Calculated formation energy, band gap and mean nearest-neighbour distance of crystals that contain phosphorus

For 6 crystals that contain phosphorus, the formation energy, band gap and mean nearest-neighbour distance were calculated with rMS-RPBEl, using VASP. The results are given in the following table.

| crystal | formation energy (eV/atom) | band gap (eV) | mean nearest-neighbour distance (Å) |
|---|---|---|---|
| MgP2O6 (C2/m) | -2.060 | 5.40 | 1.59 |
| Ba2BiPO6 (Fm-3m) | -1.961 | 2.60 | 2.05 |
| Al2BP3 (Imm2) | -0.432 | 1.21 | 2.13 |
| Ga2BP3 (Imm2) | -0.290 | 1.09 | 2.12 |
| In2BP3 (Imm2) | -0.057 | 0.58 | 2.20 |
| YP (CsCl type) | -1.111 | 0.00 | 3.02 |

In most cases, a larger band gap was accompanied by a lower formation energy. This did not hold for Ga2BP3 and YP. The band gap of Ga2BP3, 1.09 eV, exceeded that of YP, 0.00 eV, but the formation energy of Ga2BP3 was higher, at -0.290 eV/atom against -1.111 eV/atom.